### Effective hole mass, effective electron mass and minimum direct gap for crystals that contain magnesium

For 9 crystals that contain magnesium, the effective hole mass, effective electron mass and minimum direct gap were calculated with PBE in VASP. The values are given below. Relaxation of the structures had been done with PBEsol in advance. Mean atomic masses are taken from the formulas, not from the calculations.

| crystal | hole mass (mₑ) | mean atomic mass (u) | electron mass (mₑ) | minimum direct gap (eV) |
|---|---|---|---|---|
| BaCaMg4Sb4 (P2/m) | 0.24 | 76.2 | 0.3 | 0.82 |
| MgZn4S5 (I-4) | 0.43 | 44.6 | 0.2 | 2.46 |
| Mg2CdHgTe4 (Cm) | 0.25 | 109.0 | 0.1 | 1.05 |
| MgHfTa2O8 (P2) | 2.23 | 57.7 | 1.3 | 4.01 |
| MgTa2SiO8 (P2) | 1.87 | 45.2 | 1.7 | 3.69 |
| BaCaMg4P4 (P2/m) | 0.36 | 39.9 | 0.4 | 1.31 |
| Mg2Zn2CdS5 (R3m) | 0.59 | 45.2 | 0.2 | 1.84 |
| MgSc4ZnO8 (F-43m) | 1.09 | 28.4 | 0.6 | 3.65 |
| Mg2ZnCdO4 (P3m1) | 1.10 | 36.3 | 0.2 | 1.02 |

The largest effective hole mass in the table is found for MgHfTa2O8 (2.23 mₑ), the smallest for BaCaMg4Sb4 (0.24 mₑ). As a rule, the effective hole mass rises with the minimum direct gap in this table. Against the tendency, the effective hole mass of MgZn4S5 is smaller than that of Mg2ZnCdO4 (0.43 mₑ against 1.10 mₑ), although MgZn4S5 has the larger minimum direct gap (2.46 eV against 1.02 eV). Mean effective hole mass: 1.57 mₑ for the 4 crystals that contain oxygen, 0.37 mₑ for all others.